# Tabulated work function, surface energy, mean nearest-neighbour distance and density of states near the Fermi level for films that contain rhodium

The following table gives the calculated work function, surface energy, mean nearest-neighbour distance and density of states near the Fermi level of 14 films that contain rhodium. The calculations were carried out with PBEsol in Quantum ESPRESSO 7.5.

```
crystal	crystal structure	film	work function (eV)	surface energy (J/m²)	mean nearest-neighbour distance (Å)	DOS within 0.2 eV of the Fermi level (states/eV per atom)
RhO2(100)	rutile	8.9 Å	6.35	1.782	1.936	0.87
RhRu2(001)	C2/m	18.4 Å	5.07	2.829	2.607	1.07
Rh5Ru(100)	C2/m	11.3 Å	5.07	2.724	2.617	1.25
PtRh(11-20)	R-3m	9.5 Å	5.06	2.557	2.640	1.79
Pd2RhIr(010)	C2/m	4.1 Å	4.84	2.508	2.581	1.85
RhRu(100)	C2	12.6 Å	4.84	3.187	2.586	1.14
RhTe2(100)	Pnnm	8.1 Å	4.64	1.033	2.549	0.64
CoRh(11-20)	WC type	6.5 Å	4.53	2.763	2.445	1.37
RhSn(001)	P2_13	5.1 Å	4.47	1.197	2.626	0.56
Al3Rh(11-20)	P-6m2	4.4 Å	4.31	1.596	2.519	0.56
RhPb(10-11)	P6/mmm	12.1 Å	4.18	1.227	2.654	0.47
RhPb2(101)	I4/mcm	11.0 Å	4.10	0.735	2.776	0.64
LaRh2B2C(100)	I4/mmm	7.7 Å	4.02	2.022	1.899	0.36
Li2GaRh(110)	F-43m	4.2 Å	3.42	1.013	2.492	0.46
```

Crystals with a higher density of states near the Fermi level tend to have a larger work function as well. The tendency does not hold for Pd2RhIr(010) and RhO2(100). Here Pd2RhIr(010) has the higher density of states near the Fermi level (1.85 states/eV per atom, against 0.87 states/eV per atom for RhO2(100)), but its work function, 4.84 eV, is smaller than the 6.35 eV found for RhO2(100). The values of the work function extend from 3.42 eV, obtained for Li2GaRh(110), up to 6.35 eV, obtained for RhO2(100).